## Ionisation energy, band gap and electron affinity of films that contain titanium

Here are the ionisation energy, band gap and electron affinity for 8 films that contain titanium. All values were calculated with WC, using SIESTA 5.4.2. The crystal structures were relaxed beforehand with a different method, PBEsol.

| crystal | crystal structure | film | ionisation energy (eV) | band gap (eV) | electron affinity (eV) |
|---|---|---|---|---|---|
| TiGeO4(010) | Cmmm | 12.9 Å | 7.7 | 1.3 | 6.4 |
| TiO2(001) | I4_1/amd | 4.8 Å | 6.0 | 1.8 | 4.2 |
| ZrTiO4(001) | P2/c | 12.7 Å | 5.8 | 2.2 | 3.6 |
| HfTiO4(100) | C2/m | 15.0 Å | 5.8 | 1.9 | 3.9 |
| TiCrO4(100) | Pmn2_1 | 5.8 Å | 5.4 | 0.3 | 5.2 |
| TiCu4S4(001) | I-42m | 5.2 Å | 5.1 | 0.7 | 4.3 |
| Ti2N2O(010) | Cmc2_1 | 12.0 Å | 4.4 | 2.1 | 2.3 |
| Sr2TiO4(001) | I4/mmm | 12.5 Å | 3.6 | 2.0 | 1.6 |

As a rule, a larger electron affinity goes with a smaller band gap in this table, with some exceptions. ZrTiO4(001) and Sr2TiO4(001) go against this. The electron affinity of ZrTiO4(001) is larger (3.6 eV against 1.6 eV), but its band gap is larger than that of Sr2TiO4(001) (2.2 eV against 2.0 eV). Of all the crystals here, TiGeO4(010) has the largest electron affinity (6.4 eV), while Sr2TiO4(001) has the smallest (1.6 eV).